Table of band gaps for crystals of space group I-4m2 that contain phosphorus

Here we list band gaps for 12 crystals of space group I-4m2 that contain phosphorus. The calculations used HSE06 and were run in VASP. The structures used here come from an earlier relaxation with PBEsol. The mean atomic mass is not a calculated result. It follows from the formula.

```
crystal    mean atomic mass (u)  band gap (eV)
AlSb2P3                      61           0.00
GaIn2P3                      65           1.70
Al5As3P2                     42           2.10
Ga2InSbP2                    73           0.94
Al2BAsP2                     34           1.47
Y2VPO8                       32           4.68
AlIn2As2P                    73           1.51
Al2GaP3                      36           2.28
Ga2InBi2P                   117           0.00
AlGa4As4P                    64           1.86
Al2InP3                      44           2.25
In3P2N                       70           0.34
```

Sorting by mean atomic mass roughly reverses the order by band gap. Crystals with a higher mean atomic mass mostly have a smaller band gap. AlIn2As2P is an exception. Its mean atomic mass is higher than that of AlSb2P3 (73 u against 61 u). Yet its band gap is larger: 1.51 eV against 0.00 eV. Likewise, AlGa4As4P has a higher mean atomic mass than Al2BAsP2, 64 u against 34 u, but a larger band gap, 1.86 eV against 1.47 eV.